I run MACE-MPA-0+D3(BJ) calculations in MACE for 6 crystals of space group Pmmn that contain nitrogen, and the table shows the resulting lattice parameter c, lattice parameter b and mean nearest-neighbour distance.

```
crystal  c (Å)  b (Å)  mean nearest-neighbour distance (Å)
ZrBrN     8.51   4.14                                 2.36
ZrIN      9.37   4.08                                 2.42
ScAlN2    5.98   4.36                                 2.08
ZrNCl     8.31   4.13                                 2.30
TiBrN     8.28   3.92                                 2.20
ScInN2    6.37   4.59                                 2.25
```

I see a tendency for the lattice parameter c to be larger in crystals whose mean nearest-neighbour distance is larger. Compare ScInN2 with TiBrN. The mean nearest-neighbour distance is 2.25 Å for ScInN2 and 2.20 Å for TiBrN. The lattice parameter c is 6.37 Å and 8.28 Å. So ScInN2 has the larger mean nearest-neighbour distance and yet the smaller lattice parameter c. ZrIN has the largest mean nearest-neighbour distance in the table, 2.42 Å, and ScAlN2 the smallest, 2.08 Å.